# Results for crystals that contain hafnium: density and formation energy

In the unnamed code, we ran r2SCAN calculations on 11 crystals that contain hafnium. The table holds the resulting density and formation energy. Unlike the other columns, the mean atomic mass comes straight from the formula and not from the calculations.

```
crystal	structure	density (g/cm³)	mean atomic mass (u)	formation energy (eV/atom)
HfSi5C6	P3m1	4.834	32.6	-0.251
HfTi2C3	Immm	7.829	51.7	-1.028
Hf2TiO6	P-3m1	8.999	55.6	-3.478
Zr3HfS8	Pmmm	4.827	59.1	-1.510
HfVS4	P2_1/m	5.394	59.6	-1.283
HfWO4	Pmn2_1	9.892	71.1	-2.738
HfW2SnS8	C2/m	5.868	76.8	-0.831
ScHf3N4	Pm-3m	11.495	79.6	-2.011
Hf3Nb3C4	P3m1	10.033	86.2	-0.650
HfAlPd6	P4/mmm	11.550	105.5	-0.765
BaHfAs2	R-3m	7.264	116.4	-1.281
```

No clear connection between the mean atomic mass and the formation energy can be seen in this table. The formation energy ranges from -3.478 eV/atom for Hf2TiO6 to -0.251 eV/atom for HfSi5C6.